This table covers 12 crystals that contain germanium. Their elastic constant C44, Debye temperature and longitudinal speed of sound were calculated in GPAW at the LDA level.

| crystal | structure | C44 (GPa) | elastic Debye temperature (K) | longitudinal speed of sound (km/s) |
|---|---|---|---|---|
| CaGeO3 | cubic perovskite | 140.5 | 784.24 | 8.8 |
| SrGeO3 | cubic perovskite | 155.9 | 700.17 | 7.8 |
| VSiGe | I4mm | 182.9 | 629.87 | 7.4 |
| MoSiGe | I4mm | 177.5 | 627.76 | 7.4 |
| RuGe | P2_13 | 124.7 | 408.50 | 5.6 |
| SrAlGeH | P3m1 | 46.4 | 402.14 | 5.2 |
| ZrGe | rock salt | 25.7 | 343.23 | 5.3 |
| GeSe | R3m | 51.5 | 306.43 | 4.3 |
| ZrHfGe2 | P4/mmm | 25.1 | 304.47 | 4.7 |
| Ge3As4 | P-43m | 40.4 | 288.15 | 4.3 |
| GeTe | R3m | 46.8 | 265.90 | 3.9 |
| PdGe2 | fluorite | 8.6 | 136.42 | 4.1 |

Looking across the table, longitudinal speed of sound and Debye temperature mostly move together, a higher longitudinal speed of sound usually meaning a higher Debye temperature. Compare ZrGe and SrAlGeH: ZrGe has the higher longitudinal speed of sound, 5.3 km/s against 5.2 km/s, yet its Debye temperature of 343.23 K is lower than the 402.14 K found for SrAlGeH. In this set, the longitudinal speed of sound is highest for CaGeO3 (8.8 km/s) and lowest for GeTe (3.9 km/s).